For this exercise we computed the band gaps of 10 crystals of three elements with PBEsol+SOC, using the unnamed code, and collected the results in the following table. The column with the mean atomic mass is derived from the formula and does not come from the calculations.

```
crystal	mean atomic mass (u)	band gap (eV)
CsPbI3 (cubic perovskite)	144.2	0.1
BaFI (P4/nmm)	94.4	3.5
LiInTe2 (chalcopyrite)	94.2	1.2
BiClO (P4/nmm)	86.8	2.3
BaBrF (P4/nmm)	78.7	4.5
TlCdF3 (cubic perovskite)	74.8	3.5
Na3SbSe4 (I-43m)	63.3	1.1
SrHfO3 (cubic perovskite)	62.8	3.6
CsCaF3 (cubic perovskite)	46.0	7.0
BaLiF3 (cubic perovskite)	40.3	6.6
```

The band gap ranges from 0.1 eV for CsPbI3 up to 7.0 eV for CsCaF3. Crystals with a larger band gap tend to have a lower mean atomic mass.

Contrary to this tendency, BaFI has a larger band gap than Na3SbSe4 (3.5 eV against 1.1 eV), while its mean atomic mass is higher (94.4 u against 63.3 u). Grouping the crystals gives the following means for the band gap: 5.0 eV for the 5 that contain fluorine, and 1.7 eV for the remainder.